Below are calculated shear modulus, minimum optical phonon frequency and elastic constant C33 for 20 crystals of space group P4mm. The values come from PBEsol calculations run in VASP.

| crystal | shear modulus (GPa) | min. optical phonon at Γ (cm⁻¹) | C33 (GPa) |
|---|---|---|---|
| CsRbICl | 4.7 | 24.5 | 13 |
| CsKIBr | 4.8 | 24.1 | 13 |
| NaSr2SiI | 6.7 | 42.2 | 26 |
| Rb2Ca2SbAs | 10.7 | 41.6 | 33 |
| CsNbO3 | 31.1 | 88.7 | 59 |
| Na2Mg2SbP | 19.5 | 74.0 | 62 |
| BaSrCu2S2F2 | 35.0 | 69.6 | 103 |
| Ti2Al3Co | 45.8 | 119.4 | 141 |
| LiNbO3 | 62.2 | 167.1 | 150 |
| Ti2CuAg | 61.9 | 153.2 | 184 |
| TaAl3Rh2 | 73.7 | 107.8 | 209 |
| Zn2Ni2SbAs | 47.9 | 89.2 | 214 |
| Al3CoNiPt | 74.9 | 83.6 | 227 |
| TaAl3Ru2 | 109.8 | 116.1 | 265 |
| MnAl2Mo3 | 98.9 | 113.0 | 279 |
| Ti2TaWN2 | 114.6 | 78.1 | 289 |
| NbAlPtRu | 89.3 | 101.6 | 312 |
| NbPtIrRu | 118.1 | 69.3 | 454 |
| Mo2Si3Ge | 176.6 | 164.2 | 472 |
| Nb2W2CN | 176.0 | 125.1 | 567 |

Averaged over the 3 crystals that contain iodine, the elastic constant C33 is 17 GPa, against 236 GPa for the rest. Crystals with a higher elastic constant C33 tend to have a higher shear modulus as well. The trend does not hold for Zn2Ni2SbAs compared with LiNbO3. With an elastic constant C33 of 214 GPa against 150 GPa, Zn2Ni2SbAs still has the lower shear modulus, 47.9 GPa against 62.2 GPa. Not all of these crystals are necessarily accessible in practice. Some have so far only been computed.